### Computed volume per atom and minimum optical phonon frequency for a set of crystals of space group P4/nmm

We calculated the volume per atom and minimum optical phonon frequency of 8 crystals of space group P4/nmm with WC in SIESTA. The results are collected in the table below.

```
crystal,volume per atom (Å³),min. optical phonon at Γ (cm⁻¹)
CsNaSe,35.76,-80.0
NaAgSe,21.30,55.1
NaAuSe,21.07,-67.0
NaCuSe,18.54,45.1
MgAlSi,18.07,135.0
SrCuSeF,17.92,59.0
CaCdPF,17.79,66.2
MoSO,13.60,104.8
```

The largest volume per atom in the table belongs to CsNaSe (35.76 Å³), and the smallest to MoSO (13.60 Å³). When the crystals are compared by volume per atom, those with a larger volume per atom mostly have a lower minimum optical phonon frequency. The tendency does not hold for MgAlSi and CaCdPF. For MgAlSi, the volume per atom is 18.07 Å³ and the minimum optical phonon frequency is 135.0 cm⁻¹. For CaCdPF, they are 17.79 Å³ and 66.2 cm⁻¹. So MgAlSi has the larger volume per atom but the higher minimum optical phonon frequency. The mean volume per atom is 24.17 Å³ for the 4 crystals that contain sodium and 16.84 Å³ for the crystals that do not. Consider the series NaCuSe 18.54 Å³, NaAgSe 21.30 Å³, NaAuSe 21.07 Å³. One element is replaced by the next one down the same group, but the volume per atom does not change in one direction only. NaAgSe and NaAuSe have nearly the same volume per atom (21.30 Å³ and 21.07 Å³), but clearly different minimum optical phonon frequencies (55.1 cm⁻¹ and -67.0 cm⁻¹). Negative values in the phonon table are the usual way of writing imaginary frequencies. Their presence means the structure, as given, is not a stable one.